# Computed densities of crystals of space group P2_1/c that contain oxygen

We calculate the densities of 10 crystals of space group P2_1/c that contain oxygen with PET-OMat-S in UPET and collect the values in the table below. The mean atomic mass is not a result of the calculations but follows from the formula.

```
crystal    density (g/cm³)  mean atomic mass (u)
ZrHfO4                7.17                  55.6
La2CoRuO6             6.98                  53.4
ZnAg2O2               6.92                  62.6
NbInO4                6.37                  45.3
LiSb3O8               5.87                  41.7
BaLa2ZrO6             5.71                  60.2
NbVO4                 5.39                  34.6
YNbO4                 5.03                  41.0
NaNiO2                4.62                  28.4
MgSiO3                3.08                  20.1
```

The table shows a tendency for the density to increase with the mean atomic mass. ZnAg2O2 and ZrHfO4 go against this tendency: ZnAg2O2 has the higher mean atomic mass (62.6 u against 55.6 u), yet its density is lower (6.92 g/cm³ against 7.17 g/cm³).

ZnAg2O2 has heavier atoms than ZrHfO4, yet it is less dense. The reason is the larger volume per atom of ZnAg2O2, 15.03 Å³ compared with 12.89 Å³, and density is mass per volume. ZrHfO4 has the highest density in the table, 7.17 g/cm³, and MgSiO3 the lowest, 3.08 g/cm³.